Each row is one of 16 sheets that contain zirconium. The columns hold mean nearest-neighbour distance, energy above the bulk and layer spacing. The values come from MACE-MPA-0+D3(BJ) calculations run in MACE 0.3.16.

| crystal | form | mean nearest-neighbour distance (Å) | energy above the bulk (J/m²) | layer spacing (Å) |
|---|---|---|---|---|
| ZrBrN | 2 layers | 2.360 | 0.223 | 8.5162 |
| Zr2HfTiS8 | 2 layers | 2.438 | 0.358 | 7.4753 |
| ZrTiP2Cl2 | 2 layers | 2.496 | 0.328 | 6.1131 |
| ZrHf4S10 | 2 layers | 2.536 | 0.382 | 5.6750 |
| ZrHf2S6 | 2 layers | 2.539 | 0.391 | 5.6875 |
| ZrHfS4 | 2 layers | 2.540 | 0.401 | 5.7037 |
| ZrS2 | 3 layers | 2.562 | 0.417 | 5.7808 |
| ZrSn3S8 | 2 layers | 2.568 | 0.384 | 5.5775 |
| ZrSnS4 | 4 layers | 2.568 | 0.450 | 5.7345 |
| ZrHfSe2S2 | 2 layers | 2.586 | 0.457 | 5.9044 |
| ZrSeS | 2 layers | 2.606 | 0.441 | 5.9034 |
| Zr2Se3S | 2 layers | 2.624 | 0.443 | 6.0103 |
| ZrHf2Se6 | 3 layers | 2.671 | 0.467 | 6.0535 |
| Zr3HfSe8 | 3 layers | 2.677 | 0.450 | 6.0706 |
| ZrSe2 | 5 layers | 2.692 | 0.447 | 6.1064 |
| ZrAsBr | 3 layers | 2.694 | 0.562 | 6.1763 |

The energy above the bulk ranges from 0.223 J/m² for ZrBrN to 0.562 J/m² for ZrAsBr. The mean nearest-neighbour distances mostly follow the energies above the bulk. A crystal with a higher energy above the bulk usually has a larger mean nearest-neighbour distance. Compare ZrHfSe2S2 with ZrSe2. The energy above the bulk of ZrHfSe2S2, 0.457 J/m², is higher than the 0.447 J/m² of ZrSe2. The mean nearest-neighbour distance of ZrHfSe2S2, 2.586 Å, is smaller than the 2.692 Å of ZrSe2. This goes against the tendency. The tendency also fails for ZrSnS4 and ZrSeS. ZrSnS4 has the higher energy above the bulk of the two, with 0.450 J/m² compared to 0.441 J/m². Its mean nearest-neighbour distance of 2.568 Å is nevertheless smaller than the 2.606 Å of ZrSeS.